This table gives calculated mean nearest-neighbour distance and surface energy for 9 films with (001) faces. The calculations used PET-OMat-S and were run in UPET.

```
crystal       crystal structure    film  mean nearest-neighbour distance (Å)  surface energy (J/m²)
YSb(001)              rock salt   9.2 Å                                 3.06                  0.526
VO2(001)                   C2/m  12.3 Å                                 1.83                  0.570
InN(001)              rock salt   9.3 Å                                 2.33                  0.676
AlAg(001)              I4_1/amd   6.3 Å                                 2.88                  0.925
MgTa2O6(001)           P4_2/mnm  18.4 Å                                 1.95                  1.918
Co2MoB4(001)               Immm  12.4 Å                                 1.93                  2.282
Ti2N(001)                rutile   4.5 Å                                 1.96                  2.567
Fe(001)                     bcc  11.3 Å                                 2.45                  2.666
Co6Ru(001)                 C2/m  11.0 Å                                 2.44                  2.733
```

The highest surface energy belongs to Co6Ru(001) (2.733 J/m²), the lowest surface energy to YSb(001) (0.526 J/m²). Knowing the mean nearest-neighbour distance of a crystal in this table says little about its surface energy.